# Results for crystals of space group I4/mcm: mean nearest-neighbour distance and density

Using VASP, PBEsol calculations were carried out for 16 crystals of space group I4/mcm. The table holds their calculated mean nearest-neighbour distance and density. Mean atomic masses were taken from the chemical formulas, not from the calculations.

| crystal | mean atomic mass (u) | mean nearest-neighbour distance (Å) | density (g/cm³) |
|---|---|---|---|
| WBi2 | 200.6 | 2.9399 | 14.3 |
| SiS2 | 30.7 | 2.3080 | 3.0 |
| AlPd3 | 86.6 | 2.5530 | 10.1 |
| Ta5SiB2 | 119.3 | 2.3536 | 14.4 |
| CaMnO3 | 28.6 | 1.9752 | 4.7 |
| CaMoO3 | 36.8 | 2.0730 | 5.2 |
| NaN3 | 16.3 | 1.7037 | 1.4 |
| CuPt2 | 151.2 | 2.4759 | 17.9 |
| Tl5Te3 | 175.6 | 3.1591 | 9.5 |
| Ga2Pd | 82.0 | 2.6304 | 8.5 |
| Y5Ni2Bi | 96.4 | 2.8968 | 6.6 |
| SrSbNO2 | 51.1 | 2.1407 | 6.5 |
| LuYO3 | 62.4 | 2.1612 | 7.8 |
| Al5Ir | 54.5 | 2.5632 | 5.5 |
| Na3SeO4F | 25.7 | 2.0030 | 3.3 |
| Co2Ir | 103.4 | 2.2992 | 13.2 |

Where the density was higher, the mean atomic mass was usually higher too. Ta5SiB2 and Tl5Te3 went against this tendency. Ta5SiB2 had the higher density (14.4 g/cm³ against 9.5 g/cm³), yet its mean atomic mass (119.3 u) was lower than that of Tl5Te3 (175.6 u).

Density is mean atomic mass divided by volume per atom. For Tl5Te3 the heavier atoms were outweighed by a larger volume per atom, 30.65 Å³ compared with 13.79 Å³ for Ta5SiB2, so Tl5Te3 was the less dense of the two. CuPt2 and WBi2 formed a further exception. CuPt2 had the higher density (17.9 g/cm³ against 14.3 g/cm³), yet its mean atomic mass was lower (151.2 u against 200.6 u). Despite heavier atoms, WBi2 fell below CuPt2 in density. The larger volume per atom of WBi2, 23.37 Å³ against 14.05 Å³, explained this, as density is the mean atomic mass over the volume per atom. With an almost equal density, at 14.3 g/cm³ and 14.4 g/cm³, WBi2 and Ta5SiB2 still differed in the mean atomic mass, at 200.6 u and 119.3 u. The highest density in the table belonged to CuPt2 (17.9 g/cm³), the lowest to NaN3 (1.4 g/cm³).